The density of states near the Fermi level and net spin moment per atom shown for these 10 crystals that contain ruthenium are calculated values, obtained with r2SCAN in the unnamed plane-wave code.

\begin{tabular}{lrr}
\hline
crystal & DOS within 0.2 eV of the Fermi level (states/eV per atom) & net moment per atom (μB) \\
\hline
Sr2TiRuO6 (P4/mmm) & 0.13 & 0.2 \\
Sc2Fe3Ru3C2 (P-4m2) & 0.74 & 0.6 \\
Ru2SnPbO6 (P4/mmm) & 0.30 & 0.4 \\
Ba2SrRuS6 (R-3) & 0.59 & 0.4 \\
Ba2TaRuO6 (P4/mmm) & 0.20 & 0.1 \\
SrRuO3 (Imma) & 0.24 & 0.4 \\
Ba2SrRuSe6 (R-3) & 0.69 & 0.4 \\
Sr2RuSnO6 (P4/mmm) & 0.19 & 0.2 \\
FeRu2Sn (Heusler) & 0.46 & 1.1 \\
TiRuPb2O6 (P4/mmm) & 0.15 & 0.2 \\
\hline
\end{tabular}

At the top stands Sc2Fe3Ru3C2, whose density of states near the Fermi level of 0.74 states/eV per atom is the highest in the table. At the other end lies Sr2TiRuO6, at 0.13 states/eV per atom. Sorting the table by net spin moment per atom reveals a broad trend: crystals with a larger net spin moment per atom mostly have a higher density of states near the Fermi level too.

The rule does not hold for every pair. Sr2TiRuO6 has a larger net spin moment per atom than Ba2TaRuO6 (0.2 μB against 0.1 μB), yet a lower density of states near the Fermi level (0.13 states/eV per atom against 0.20 states/eV per atom). FeRu2Sn and Ba2SrRuSe6 break the pattern as well. At 1.1 μB, FeRu2Sn has the larger net spin moment per atom of the two, compared with 0.4 μB for Ba2SrRuSe6, and its density of states near the Fermi level is nevertheless lower, at 0.46 states/eV per atom against 0.69 states/eV per atom. Among the 6 crystals that contain oxygen, the mean density of states near the Fermi level is 0.20 states/eV per atom, compared with 0.62 states/eV per atom among the others.